## Band gap and effective electron mass across crystals that contain tellurium

Below you'll find band gap and effective electron mass for 15 crystals that contain tellurium. These are calculated values. I used GPAW with LDA. The structures were relaxed first, with PBEsol. These calculations used them as they were. I didn't calculate the mean atomic mass. It's taken from the formula of each crystal. With LDA, band gaps usually come out smaller than the measured values.

| crystal | structure | band gap (eV) | electron mass (mₑ) | mean atomic mass (u) |
|---|---|---|---|---|
| BaSrTe2O6 | Pm | 2.1 | 1.495 | 58 |
| Mg3Te2S | I-4m2 | 1.9 | 0.204 | 60 |
| Ga2TeS2 | I4_1md | 1.9 | 0.362 | 66 |
| Mg3CdTe4 | Cm | 1.6 | 0.142 | 87 |
| AgBiTeCl2 | Cmcm | 1.6 | 0.261 | 103 |
| MgTeO4 | Cmcm | 1.4 | 0.375 | 36 |
| KLiZnTe2 | I-4m2 | 1.4 | 0.151 | 73 |
| MgTe2 | Pa-3 | 0.9 | 0.390 | 93 |
| Zn3Te2S | I-4m2 | 0.9 | 0.094 | 81 |
| MgZnCd2Te4 | Cm | 0.9 | 0.083 | 103 |
| CsRbAu2Te2 | Pmm2 | 0.9 | 0.377 | 145 |
| MgAg2SiTe4 | I-4 | 0.7 | 0.090 | 97 |
| Cd3Te2S | I-4m2 | 0.4 | 0.044 | 104 |
| Zn2CdHgTe4 | P-42m | 0.3 | 0.032 | 119 |
| MgZn3Hg2Te6 | Cm | 0.3 | 0.043 | 116 |

Band gap and effective electron mass tend to go together. Where the band gap is larger, the effective electron mass is usually larger too. MgTe2 and Mg3Te2S are a counterexample. With 1.9 eV against 0.9 eV, Mg3Te2S has the larger band gap. But its effective electron mass is smaller: 0.204 mₑ, against 0.390 mₑ for MgTe2. The effective electron mass ranges from 0.032 mₑ for Zn2CdHgTe4 to 1.495 mₑ for BaSrTe2O6.